For 7 crystals of space group Imm2 that contain oxygen, the band gaps were calculated with r2SCAN using VASP, and the results are collected in the following table. Before these calculations, the structures were relaxed with a different method, PBE. The mean atomic mass given in the table is not a calculated result but follows directly from the chemical formula.

| crystal | mean atomic mass (u) | band gap (eV) |
|---|---|---|
| SrTiAl2O6 | 28.5 | 2.44 |
| LaYAl2O6 | 37.8 | 4.73 |
| SrCaRu2O6 | 42.6 | 0.00 |
| BaSrHf2O6 | 67.8 | 4.40 |
| YAl2InO6 | 35.4 | 2.86 |
| AlInCu2O4 | 41.6 | 1.18 |
| TiWO4 | 49.3 | 0.00 |

Here the mean atomic mass varies without any evident dependence on the band gap.